The table lists the band gap and ionisation energy of 14 films that contain calcium, which we calculate with PBEsol in the unnamed code.

```
crystal	crystal structure	film	band gap (eV)	ionisation energy (eV)
CaFeSO(11-20)	P6_3mc	3.7 Å	0.372	4.0
CaZnBiF(100)	P4/nmm	4.2 Å	0.161	3.1
Ca3CdO4(110)	P4/mmm	11.9 Å	1.889	4.2
Ca4Bi2O(100)	I4/mmm	4.7 Å	0.655	3.3
CaC2(001)	I4/mmm	6.3 Å	1.956	5.8
CaZnO2(11-20)	R-3m	4.8 Å	1.009	4.0
CaCu2O3(100)	Pmmn	8.1 Å	0.417	4.3
CaMg2Sb2(10-11)	P-3m1	7.1 Å	1.085	4.9
Ca2SnO4(100)	Pbam	5.7 Å	1.673	5.3
CaMoO4(101)	I4_1/a	4.7 Å	4.384	7.3
SrCaO4(100)	I422	7.3 Å	2.369	3.7
CaWO4(101)	I4_1/a	9.5 Å	4.305	6.1
Ca2BrCl3(11-20)	P-6m2	7.1 Å	4.221	6.3
CsCaBr3(10-10)	P6_3/mmc	6.7 Å	4.356	6.1
```

The table places CaMoO4(101) at the top in band gap, with 4.384 eV, and CaZnBiF(100) at the bottom, with 0.161 eV. Where the band gap is larger, the ionisation energy is usually higher too. One exception involves SrCaO4(100) and CaCu2O3(100). The band gap of SrCaO4(100) is larger (2.369 eV against 0.417 eV), but its ionisation energy is lower (3.7 eV against 4.3 eV).